# Calculated effective hole mass and minimum direct gap for crystals of space group I-4m2

Below are the effective hole mass and minimum direct gap of 9 crystals of space group I-4m2. Each value comes from an LAK calculation carried out in VASP 6.6.1. Before these calculations, the structures were relaxed with PBE, which is not the method used for the values themselves.

```json
[
  {"crystal": "Al2Ga3Sb5", "hole mass (mₑ)": 0.1, "minimum direct gap (eV)": 0.9},
  {"crystal": "In3AsP2", "hole mass (mₑ)": 0.2, "minimum direct gap (eV)": 1.0},
  {"crystal": "Al2Ga3As5", "hole mass (mₑ)": 0.2, "minimum direct gap (eV)": 1.6},
  {"crystal": "Al5Sb3As2", "hole mass (mₑ)": 0.2, "minimum direct gap (eV)": 1.6},
  {"crystal": "Al2Ga3P5", "hole mass (mₑ)": 0.3, "minimum direct gap (eV)": 2.3},
  {"crystal": "YSc2InN4", "hole mass (mₑ)": 0.4, "minimum direct gap (eV)": 1.4},
  {"crystal": "La3Ti2N3O4", "hole mass (mₑ)": 0.6, "minimum direct gap (eV)": 1.6},
  {"crystal": "HfSi2GeO8", "hole mass (mₑ)": 2.1, "minimum direct gap (eV)": 2.1},
  {"crystal": "HfSi2SnO8", "hole mass (mₑ)": 2.4, "minimum direct gap (eV)": 3.6}
]
```

The minimum direct gap ranges from 0.9 eV for Al2Ga3Sb5 up to 3.6 eV for HfSi2SnO8. Crystals with a larger minimum direct gap tend to have a larger effective hole mass as well. Al2Ga3As5 and YSc2InN4 provide a counterexample. The minimum direct gap of Al2Ga3As5 is larger (1.6 eV against 1.4 eV), but the effective hole mass of Al2Ga3As5 is smaller (0.2 mₑ against 0.4 mₑ). Among the crystals, 3 contain oxygen. Their minimum direct gap averages 2.4 eV, while that of the others averages 1.5 eV.